For 10 crystals that contain oxygen, the density, mean nearest-neighbour distance and band gap were calculated with r2SCAN using the unnamed plane-wave code. The results are collected in the following table. Unlike the other columns, the mean atomic mass is derived from the formula alone and not from the calculations.

| crystal | structure | density (g/cm³) | mean nearest-neighbour distance (Å) | mean atomic mass (u) | band gap (eV) |
|---|---|---|---|---|---|
| CaSO4 | Cmcm | 2.97 | 1.6238 | 22.7 | 6.9 |
| Si2N2O | Cmc2_1 | 2.80 | 1.6631 | 20.0 | 5.6 |
| KAlO2 | P4_12_12 | 2.79 | 1.9955 | 24.5 | 4.6 |
| CaTiO3 | I4/mcm | 4.04 | 2.0419 | 27.2 | 2.7 |
| HfO2 | Pca2_1 | 10.47 | 2.0600 | 70.2 | 4.9 |
| Ag2BiSbO4 | C2 | 7.38 | 2.0617 | 76.3 | 1.3 |
| ZrHfO4 | P-4m2 | 8.25 | 2.0665 | 55.6 | 4.9 |
| La2ScInO6 | P2_1/c | 6.47 | 2.1739 | 53.4 | 4.3 |
| SrPbO3 | I4/mcm | 7.71 | 2.2456 | 68.6 | 0.4 |
| Ba3InO | Pm-3m | 5.41 | 2.9801 | 108.6 | 0.0 |

As a rule, though not without exceptions, a higher mean atomic mass is accompanied by a higher density. The trend does not hold for all pairs. The mean atomic mass of Ba3InO is higher than that of ZrHfO4 (108.6 u against 55.6 u), but its density is lower (5.41 g/cm³ against 8.25 g/cm³). Since density is mean atomic mass over volume per atom, heavier atoms can be outweighed by a larger volume per atom. This is the case for Ba3InO, whose volume per atom of 33.4 Å³ exceeds the 11.2 Å³ of ZrHfO4, making Ba3InO the less dense of the two. The crystals HfO2 and KAlO2 mark the two ends of the range in density, with 10.47 g/cm³ and 2.79 g/cm³, respectively.